Listed below are 7 crystals of space group R-3m that contain silver with their volume per atom, formation energy and density, as calculated with AM05 in SIESTA. Unlike the other columns, the mean atomic mass was derived from the formula rather than calculated.

| crystal | volume per atom (Å³) | mean atomic mass (u) | formation energy (eV/atom) | density (g/cm³) |
|---|---|---|---|---|
| Na3AgO2 | 19.82 | 35 | -0.88 | 2.9 |
| MgAg | 18.36 | 66 | -0.12 | 6.0 |
| AlAg | 16.24 | 67 | -0.07 | 6.9 |
| AgRu | 14.84 | 104 | 0.56 | 11.7 |
| AgAu3O2 | 17.33 | 122 | 0.11 | 11.7 |
| AgAu | 16.79 | 152 | -0.04 | 15.1 |
| AgBi2 | 26.32 | 175 | 0.15 | 11.1 |

The formation energy ranged from -0.88 eV/atom for Na3AgO2 to 0.56 eV/atom for AgRu. A higher formation energy mostly went together with a higher mean atomic mass. An exception was AgRu: its formation energy of 0.56 eV/atom was higher than the -0.04 eV/atom of AgAu, yet its mean atomic mass, 104 u, was lower than that of AgAu, 152 u.